**Calculated Young's modulus, formation energy and lattice parameter a of crystals of the Cu3Au type**

The table collects calculated Young's modulus, formation energy and lattice parameter a for 20 crystals of the Cu3Au type. The method was PBE, and the program CP2K.

| crystal | Young's modulus (GPa) | formation energy (eV/atom) | a (Å) |
|---|---|---|---|
| ScPd3 | 163 | -0.865 | 4.01 |
| LaPd3 | 121 | -0.760 | 4.25 |
| AlPt3 | 264 | -0.694 | 3.92 |
| TaIr3 | 531 | -0.691 | 3.91 |
| TiPd3 | 229 | -0.646 | 3.93 |
| NbRh3 | 369 | -0.534 | 3.90 |
| YGa3 | 93 | -0.534 | 4.29 |
| LaSn3 | 63 | -0.520 | 4.86 |
| GaPt3 | 225 | -0.433 | 3.94 |
| HfAl3 | 156 | -0.407 | 4.09 |
| InPt3 | 185 | -0.339 | 4.05 |
| NbZn3 | 179 | -0.161 | 3.95 |
| CdPt3 | 153 | -0.129 | 4.05 |
| PdPt3 | 179 | -0.017 | 3.96 |
| Rh3Ru | 423 | 0.034 | 3.84 |
| YZr3 | 69 | 0.131 | 4.64 |
| Pd3Ir | 226 | 0.159 | 3.92 |
| Pd3Ru | 226 | 0.202 | 3.91 |
| Li3Sc | 16 | 0.262 | 4.43 |
| TaHg3 | 106 | 0.444 | 4.34 |

By and large, the Young's modulus falls as the lattice parameter a rises in this table, so that a larger lattice parameter a usually means a lower Young's modulus. An exception is AlPt3: its lattice parameter a is larger than that of Pd3Ru (3.92 Å against 3.91 Å), yet its Young's modulus is higher (264 GPa against 226 GPa). Looking down the column for Young's modulus, we find the highest value for TaIr3 (531 GPa) and the lowest for Li3Sc (16 GPa).